Calculated formation energy and band gap of crystals of space group Pbcn

The table lists the formation energy and band gap of 8 crystals of space group Pbcn, calculated with PBEsol in GPAW. The mean atomic mass is not a result of the calculations. It follows directly from the chemical formula.

| crystal | formation energy (eV/atom) | mean atomic mass (u) | band gap (eV) |
|---|---|---|---|
| CdCl2 | -1.115 | 61.1 | 2.485 |
| SiO2 | -2.675 | 20.0 | 5.416 |
| W2C | -0.101 | 126.6 | 0.000 |
| NbVO4 | -2.566 | 34.6 | 0.000 |
| TaAlO4 | -2.965 | 45.3 | 3.309 |
| In2O3 | -1.620 | 55.5 | 0.906 |
| Ta2C | -0.621 | 124.6 | 0.000 |
| Mo2C | -0.206 | 68.0 | 0.000 |

Of the crystals in the table, W2C has the highest formation energy (-0.101 eV/atom) and TaAlO4 has the lowest formation energy (-2.965 eV/atom). The formation energy mostly follows the mean atomic mass: crystals with a higher mean atomic mass generally show a higher formation energy. Compare TaAlO4 with SiO2: the mean atomic mass is higher for TaAlO4 (45.3 u) than for SiO2 (20.0 u), while the formation energy of TaAlO4 (-2.965 eV/atom) is lower than that of SiO2 (-2.675 eV/atom). This is an exception to the tendency. Among the crystals, 4 contain oxygen. Their mean formation energy is -2.457 eV/atom, while the other crystals have a mean of -0.511 eV/atom. With PBEsol, calculated band gaps tend to come out smaller than measured values.